**The minimum direct gaps of crystals of space group P-3m1 that contain oxygen**

The following table contains the minimum direct gaps of 6 crystals of space group P-3m1 that contain oxygen. None of the values are measured. They were obtained from calculations with r2SCAN in Quantum ESPRESSO. The crystal structures were relaxed beforehand with a different method, PBE. The mean atomic mass needs no calculation, since it is determined by the formula of each crystal.

| crystal | mean atomic mass (u) | minimum direct gap (eV) |
|---|---|---|
| NaLiV2O4 | 24.5 | 1.3 |
| LaScAl2O6 | 33.4 | 4.3 |
| CsK2ScV2O8 | 34.7 | 3.7 |
| Sr2CaO3 | 43.9 | 4.1 |
| Y2SO2 | 48.4 | 3.8 |
| NaLiTa2O4 | 57.0 | 1.9 |

Of all the entries, NaLiV2O4 shows the smallest minimum direct gap and LaScAl2O6 the largest, with values of 1.3 eV and 4.3 eV respectively. In this table, the mean atomic mass and the minimum direct gap show no clear relation to each other.